Each row is one of 12 films with (110) faces. The columns give electron affinity, band gap and ionisation energy. Every value was calculated with HSE06+D3(BJ), using VASP 6.6.1. Before these calculations, each structure was relaxed with PBEsol.

```
crystal,crystal structure,film,electron affinity (eV),band gap (eV),ionisation energy (eV)
LiCl(110),rock salt,7.2 Å,1.4,6.4,7.760
ZnS(110),zinc blende,5.7 Å,3.3,3.4,6.678
Zn5Se2S3(110),–,"10 Å, Se at the surface",3.1,3.3,6.315
Zn5S3O2(110),–,"10 Å, O at the surface",3.7,2.5,6.180
SiC(110),zinc blende,"6.2 Å, H-capped",2.4,3.4,5.820
AlSb(110),zinc blende,4.4 Å,3.6,2.0,5.594
CdGeAs2(110),I-42d,6.3 Å,4.6,0.9,5.477
CuI(110),zinc blende,4.2 Å,2.2,3.3,5.475
LiAsSe2(110),C2/m,10.9 Å,4.5,0.9,5.468
SnC(110),zinc blende,"8.9 Å, H-capped",2.4,2.6,5.007
InSb(110),zinc blende,11.5 Å,3.7,1.2,4.883
SrTe(110),rock salt,9.4 Å,2.2,2.5,4.713
```

The electron affinity and the band gap tend to move in opposite directions. Crystals with a larger electron affinity mostly have a smaller band gap. The trend fails for ZnS(110) and SrTe(110). By electron affinity, ZnS(110) is ahead: 3.3 eV against 2.2 eV. By band gap, the result is larger for ZnS(110): 3.4 eV against 2.5 eV.